Memo on band gaps of crystals that contain cobalt

The band gaps of 16 crystals that contain cobalt are tabulated below. I obtained them from calculations with mBJ, carried out in VASP. The crystal structures were relaxed beforehand with PBEsol. Mean atomic masses are taken from the formulas, not from the calculations.

```
crystal     structure  mean atomic mass (u)  band gap (eV)
NaCoO2           R-3m                 28.48          3.982
CoF2           rutile                 32.31          5.910
MgCo2O3          P3m1                 31.69          1.902
ZnCoF4           Cmmm                 33.38          5.765
CoCu2SnS4        Fmm2                 54.12          0.446
ZnCo2S4        spinel                 44.50          1.614
Co2WSiO7           Cm                 40.16          2.732
Co2GeSeS2        P2_1                 55.60          0.258
LiCoO2           R-3m                 24.47          3.857
NaLi2Co3O6       C2/m                 25.81          3.877
MgCoF4           Cmmm                 26.54          6.066
Co2WSnO7           Cm                 48.40          2.349
CdCo2SnO6          R3                 44.50          2.884
CaCoF4           Cmmm                 29.17          6.016
Na2AlCoO4        C2/m                 24.49          4.209
Co4Si3Ge           R3                 49.08          0.000
```

Sorting the table by band gap puts most crystals in roughly the reverse order by mean atomic mass, so a larger band gap usually means a lower mean atomic mass. I find that CoF2 and LiCoO2 break the tendency. CoF2 has the larger band gap (5.910 eV to 3.857 eV), while its mean atomic mass, 32.31 u, is higher than that of LiCoO2, 24.47 u.